Volume per atom and maximum zone-centre phonon frequency without LO shift across crystals that contain yttrium

Below are 7 crystals that contain yttrium with their volume per atom and maximum zone-centre phonon frequency without LO shift, all computed at the PET-OMat-S+D3(BJ) level using UPET.

| crystal | structure | volume per atom (Å³) | max. phonon at Γ, no LO shift (cm⁻¹) |
|---|---|---|---|
| YSc2GaN4 | I-4m2 | 11.8 | 597.6 |
| YN | rock salt | 14.4 | 188.8 |
| YGa2InN4 | I-4 | 14.0 | 614.7 |
| YInN2 | P-4m2 | 16.9 | 558.0 |
| YAlGa2N4 | Pm | 12.7 | 717.0 |
| LaYSe3 | Pnma | 27.5 | 211.1 |
| YSc2Al3N6 | Cm | 10.5 | 751.0 |

Of all entries, LaYSe3 has the largest volume per atom, at 27.5 Å³, and YSc2Al3N6 the smallest, at 10.5 Å³. Crystals with a higher maximum zone-centre phonon frequency without LO shift tend to have a smaller volume per atom. Compare YGa2InN4 and YSc2GaN4: YGa2InN4 has the higher maximum zone-centre phonon frequency without LO shift, 614.7 cm⁻¹ against 597.6 cm⁻¹, yet its volume per atom of 14.0 Å³ is larger than the 11.8 Å³ found for YSc2GaN4.